I ran PBEsol calculations in VASP for 6 films that contain vanadium, and the table collects the resulting maximum atomic spin moment, work function and mean nearest-neighbour distance.

```
crystal       crystal structure                     film  max. spin moment of an atom (μB)  work function (eV)  mean nearest-neighbour distance (Å)
TiVO4(100)                 Cmmm                    6.4 Å                             0.948                5.50                                 1.82
VSi2(0001)               P6_222                   10.5 Å                             0.949                4.21                                 2.47
VSnO4(100)                 Cmmm                    9.7 Å                             1.085                6.73                                 1.91
VO2(100)                 rutile                   11.4 Å                             1.264                5.76                                 1.84
V5Se2O8(100)                  –  11 Å, Se at the surface                             1.312                5.12                                 1.92
VNiP(110)          half-Heusler                    7.6 Å                             1.758                4.55                                 2.27
```

If I sort the table by work function, VSnO4(100) comes out on top at 6.73 eV and VSi2(0001) at the bottom at 4.21 eV. Crystals with a larger mean nearest-neighbour distance mostly turn out to have a smaller work function. The rule does not hold for VSnO4(100) compared with TiVO4(100). Its mean nearest-neighbour distance is larger (1.91 Å versus 1.82 Å), but its work function is larger (6.73 eV versus 5.50 eV). I find VSnO4(100) and V5Se2O8(100) close in mean nearest-neighbour distance (1.91 Å and 1.92 Å) but well apart in work function (6.73 eV and 5.12 eV).